The effective electron mass, density, formation energy and volume per atom of 6 crystals that contain titanium are listed in the table below. All values were calculated with PBE in SIESTA.

```
crystal,electron mass (mₑ),density (g/cm³),formation energy (eV/atom),volume per atom (Å³)
Sr2HfTiO6 (P4/mcc),0.829,6.27,-3.34,13.170
Ba3HfTi2O9 (Pmm2),0.776,6.59,-3.29,13.945
Sr2ZrTiO6 (P4mm),0.715,5.04,-3.32,13.509
Sr3HfTi2O9 (P4/mmm),0.647,5.80,-3.30,13.000
TiSnPb2O6 (Pmm2),0.636,7.95,-1.93,14.132
Ba2TiSnO6 (P4/mmm),0.280,6.38,-2.68,13.981
```

Crystals with a higher density tend to have a higher formation energy as well. An exception to this tendency is provided by Sr2HfTiO6 and Sr2ZrTiO6: Sr2HfTiO6 has the higher density of the two (6.27 g/cm³ against 5.04 g/cm³), yet its formation energy (−3.34 eV/atom) is lower than that of Sr2ZrTiO6 (−3.32 eV/atom).